# A table of distance to the site's neighbours and maximum gap near the Fermi level for cerium-doped crystals

This table lists the distance to the site's neighbours and maximum gap near the Fermi level of 8 cerium-doped crystals. The values were calculated with r2SCAN in the unnamed plane-wave code.

| crystal | crystal structure | defect | mean distance to neighbours (Å) | max. gap near the Fermi level (eV) |
|---|---|---|---|---|
| SrTiO3 | cubic perovskite | Ce-doped, cell of 40 atoms | 2.1264 | 2.28 |
| TiO2 | P4_2/mnm | Ce-doped, cell of 24 atoms | 2.2079 | 2.08 |
| Ta2O5 | C2/c | Ce-doped, cell of 42 atoms | 2.2347 | 2.21 |
| HfO2 | P2_1/c | Ce-doped, cell of 24 atoms | 2.2711 | 2.28 |
| ZrO2 | P2_1/c | Ce-doped, cell of 24 atoms | 2.2751 | 2.33 |
| Al2O3 | Pbcn | Ce-doped, cell of 40 atoms | 2.2919 | 4.34 |
| Y2O3 | Ia-3 | Ce-doped, cell of 40 atoms | 2.3767 | 3.79 |
| CaF2 | fluorite | Ce-doped, cell of 24 atoms | 2.4827 | 7.69 |

Most crystals with a larger distance to the site's neighbours also show a larger maximum gap near the Fermi level. This does not have to hold for every pair. The trend does not hold for Ce-doped Ta2O5 and Ce-doped SrTiO3. Ce-doped Ta2O5 has a distance to the site's neighbours of 2.2347 Å, while Ce-doped SrTiO3 has 2.1264 Å. However, Ce-doped Ta2O5 has a maximum gap near the Fermi level of 2.21 eV, which is smaller than the 2.28 eV of Ce-doped SrTiO3. Among these crystals, the maximum gap near the Fermi level is largest for Ce-doped CaF2, with 7.69 eV. It is smallest for Ce-doped TiO2, with 2.08 eV.